The table below lists the change in volume per atom, distance to the site's neighbours and maximum gap near the Fermi level of 11 point defects in crystals that contain tin, as calculated with LDA in VASP 6.6.1.

| crystal | crystal structure | defect | change in volume (%) | mean distance to neighbours (Å) | max. gap near the Fermi level (eV) |
|---|---|---|---|---|---|
| Hf2AgIrSn2 | R3m | V-doped, cell of 24 atoms | -0.9 | 2.657 | 0.266 |
| ZnCdSn2O6 | R3 | Al-doped, cell of 40 atoms | -1.7 | 2.009 | 1.270 |
| SnS2 | CdI2 type | Ca-doped, cell of 27 atoms | -2.1 | 2.707 | 0.508 |
| Si2GeSn3N8 | Pm | B-doped, cell of 28 atoms | 0.4 | 1.780 | 1.533 |
| TiSnO4 | I-4m2 | Ga-doped, cell of 30 atoms | -1.6 | 2.042 | 2.526 |
| SiGeSn2O8 | C2/m | In-doped, cell of 36 atoms | 0.9 | 2.097 | 1.764 |
| Si3SnO8 | Cmmm | Al-doped, cell of 24 atoms | 1.7 | 1.889 | 3.651 |
| Sn2SeS3 | P3m1 | 8.33% Br, −1% biaxial strain in the (0001) plane | 2.2 | 2.830 | 0.512 |
| GeSnO4 | Cmmm | Bi-doped, cell of 24 atoms | 6.5 | 2.164 | 0.513 |
| HfPtSn2S8 | P3m1 | Se-doped, cell of 36 atoms | 0.6 | 2.659 | 0.476 |
| Mg2SiSnN4 | I-4 | O-doped, cell of 32 atoms | 0.8 | 1.707 | 1.698 |

In general, the distance to the site's neighbours is smaller where the maximum gap near the Fermi level is larger. A counterexample is Ga-doped TiSnO4, whose maximum gap near the Fermi level (2.526 eV) is larger than that of B-doped Si2GeSn3N8 (1.533 eV) but whose distance to the site's neighbours (2.042 Å) is larger than the value for B-doped Si2GeSn3N8 (1.780 Å). Similarly, the results for Sn2SeS3 with 8.33% Br and V-doped Hf2AgIrSn2 do not fit the tendency. With 0.512 eV and 0.266 eV, respectively, the maximum gap near the Fermi level is larger for Sn2SeS3 with 8.33% Br, but the distance to the site's neighbours of Sn2SeS3 with 8.33% Br, 2.830 Å, is larger than that of V-doped Hf2AgIrSn2, 2.657 Å. The maximum gap near the Fermi level hardly distinguishes Ca-doped SnS2 from Bi-doped GeSnO4, at 0.508 eV and 0.513 eV, whereas their distances to the site's neighbours differ markedly, 2.707 Å against 2.164 Å. The distances to the site's neighbours range from 1.707 Å for O-doped Mg2SiSnN4 to 2.830 Å for Sn2SeS3 with 8.33% Br. A mean distance to the site's neighbours of 2.732 Å is obtained for the 3 crystals that contain sulfur, compared with 2.043 Å for the others.